## Calculated work function and density of states near the Fermi level of films with (10-10) faces

Below are 7 films with (10-10) faces with their work function and density of states near the Fermi level. We computed them with PBEsol, using CP2K. Geometries were taken from an earlier relaxation with r2SCAN.

| crystal | crystal structure | film | work function (eV) | DOS within 0.2 eV of the Fermi level (states/eV per atom) |
|---|---|---|---|---|
| Co2PdSi6(10-10) | P-3m1 | 6.5 Å | 4.95 | 0.471 |
| Ta2NbP3(10-10) | P-62m | 19.7 Å | 4.45 | 0.342 |
| Ti3In3Ir2(10-10) | P-62m | 19.0 Å | 4.26 | 0.555 |
| AgPtBi2(10-10) | P-3m1 | 11.5 Å | 4.14 | 0.422 |
| HfNi2Sb(10-10) | P6_3/mmc | 7.2 Å | 4.05 | 0.570 |
| Zr2TaC3(10-10) | P-3m1 | 5.6 Å | 3.72 | 0.371 |
| BaMo3Se3(10-10) | P6_3/m | 7.7 Å | 2.62 | 0.389 |

The work function and the density of states near the Fermi level show no clear relation in this table. Co2PdSi6(10-10) has the largest work function, at 4.95 eV. BaMo3Se3(10-10) has the smallest work function, at 2.62 eV.